### Calculated volume per atom and formation energy of crystals of space group P4mm

Below, 8 crystals of space group P4mm are listed together with their volume per atom and formation energy. All values were computed in ABINIT 10.8.3 with PBE.

<table>
<tr><th>crystal</th><th>volume per atom (Å³)</th><th>formation energy (eV/atom)</th></tr>
<tr><td>NaTi2BiO6</td><td>13.3</td><td>−2.40</td></tr>
<tr><td>HfTiPb2O6</td><td>13.9</td><td>−2.40</td></tr>
<tr><td>NaHf2BiO6</td><td>14.3</td><td>−2.57</td></tr>
<tr><td>NaZr2BiO6</td><td>14.8</td><td>−2.50</td></tr>
<tr><td>Ti2ZnN2</td><td>15.2</td><td>−0.83</td></tr>
<tr><td>Ti2CdN2</td><td>16.6</td><td>−0.84</td></tr>
<tr><td>Zr3Ti3In2C2</td><td>17.3</td><td>−0.54</td></tr>
<tr><td>MgSc2Si2</td><td>26.1</td><td>−0.05</td></tr>
</table>

A higher formation energy is, for most entries, accompanied by a larger volume per atom. NaTi2BiO6 and NaHf2BiO6 run counter to this tendency. With −2.40 eV/atom, NaTi2BiO6 has a higher formation energy than NaHf2BiO6 with −2.57 eV/atom, but a smaller volume per atom: 13.3 Å³ compared with 14.3 Å³. Replacing one element successively by those below it in its group lowers the formation energy at each step (NaTi2BiO6 −2.40 eV/atom, NaZr2BiO6 −2.50 eV/atom, NaHf2BiO6 −2.57 eV/atom). MgSc2Si2 and NaHf2BiO6 mark the two ends of the formation energy range, at −0.05 eV/atom and −2.57 eV/atom respectively.